Computed effective hole mass, effective electron mass and mean nearest-neighbour distance for crystals that contain oxygen

Listed here are 9 crystals that contain oxygen with their effective hole mass, effective electron mass and mean nearest-neighbour distance, calculated with PBE in VASP.

```
crystal    structure  hole mass (mₑ)  electron mass (mₑ)  mean nearest-neighbour distance (Å)
RbLiTa2O6        R3m           1.613                 0.7                               2.0273
CdHgC2O6         R-3           1.732                 0.6                               1.5149
V2MnO6          C2/m           2.554                 1.9                               1.7585
KMg4AsO3       P-6m2           0.818                 0.2                               2.1454
La2ScAlO6      P-6m2           2.333                 1.0                               2.0621
Ba3MgP2O      P4/mmm           0.402                 0.2                               2.5768
MgTiO3          C2/m           2.642                 3.0                               1.9038
MgHf2CdO6         R3           1.528                 0.5                               2.0726
BaHfAl2O6         R3           1.308                 0.4                               2.0030
```

The largest mean nearest-neighbour distance in the table is that of Ba3MgP2O, 2.5768 Å. The smallest is that of CdHgC2O6, 1.5149 Å. The effective hole mass tends to fall as the mean nearest-neighbour distance rises. For La2ScAlO6 and BaHfAl2O6 the order is not as expected. La2ScAlO6 has a larger mean nearest-neighbour distance (2.0621 Å against 2.0030 Å) and a larger effective hole mass (2.333 mₑ against 1.308 mₑ). MgTiO3 and CdHgC2O6 are also an exception. MgTiO3 has the larger mean nearest-neighbour distance (1.9038 Å against 1.5149 Å), yet its effective hole mass is larger (2.642 mₑ against 1.732 mₑ).